Listed below are the work function and density of states near the Fermi level of 6 films that contain lanthanum. None of the values is taken from experiment: each was calculated with WC, with SIESTA used for the runs. The calculations were performed on structures previously relaxed with PBEsol.

```
crystal         crystal structure   film  work function (eV)  DOS within 0.2 eV of the Fermi level (states/eV per atom)
LaMnRuSi2(100)              I-4m2  4.1 Å               3.328                                                        0.9
LaAuGe(11-20)              P6_3mc  6.7 Å               3.609                                                        0.6
LaNi2B2C(100)              I4/mmm  7.5 Å               3.648                                                        0.4
LaNiPtSi2(100)               I4mm  8.3 Å               3.962                                                        0.6
LaSb2(110)                   Cmce  4.4 Å               4.129                                                        0.3
LaCo2As2(101)              I4/mmm  3.7 Å               4.519                                                        0.9
```

No clear relation between the density of states near the Fermi level and the work function can be seen in this table.